The table holds calculated work function, density of states near the Fermi level, net spin moment per atom and mean nearest-neighbour distance. It covers 11 films that contain iron. The calculations used PBEsol in VASP.

```
crystal,crystal structure,film,work function (eV),DOS within 0.2 eV of the Fermi level (states/eV per atom),net moment per atom (μB),mean nearest-neighbour distance (Å)
Fe2Co5(110),–,"9 Å, Fe at the surface",4.1,1.07,1.99,2.4052
Cd3Fe2O5(001),–,"12 Å, Fe at the surface",4.1,0.82,0.82,2.1809
Mn2Fe3(100),C2/m,11.5 Å,4.2,1.20,1.90,2.3799
Fe2Ni3(100),C2/m,7.1 Å,4.4,1.06,1.53,2.3950
Fe2Ni(110),I4/mmm,6.9 Å,4.6,1.09,2.00,2.4205
Fe5Si2Ge3(10-10),–,"7 Å, Si at the surface",4.7,0.81,0.74,2.3648
FeNi(10-11),R-3m,8.5 Å,4.8,1.03,1.64,2.4177
FeB(001),–,"8 Å, Fe at the surface",4.8,0.67,0.80,1.9074
FeRh(110),CsCl type,6.3 Å,5.0,0.91,2.10,2.5290
Fe2Ni3Pt(110),P4/mmm,3.6 Å,5.0,1.13,1.40,2.4021
FePt(110),–,"8 Å, Fe at the surface",5.1,1.12,1.68,2.6095
```

The net spin moment per atom is largest for FeRh(110), 2.10 μB, and smallest for Fe5Si2Ge3(10-10), 0.74 μB. As a rule, the mean nearest-neighbour distance is larger where the net spin moment per atom is larger. The rule is not strict. An exception: Fe2Co5(110) has a larger net spin moment per atom than FePt(110) (1.99 μB against 1.68 μB). Its mean nearest-neighbour distance is smaller all the same (2.4052 Å against 2.6095 Å).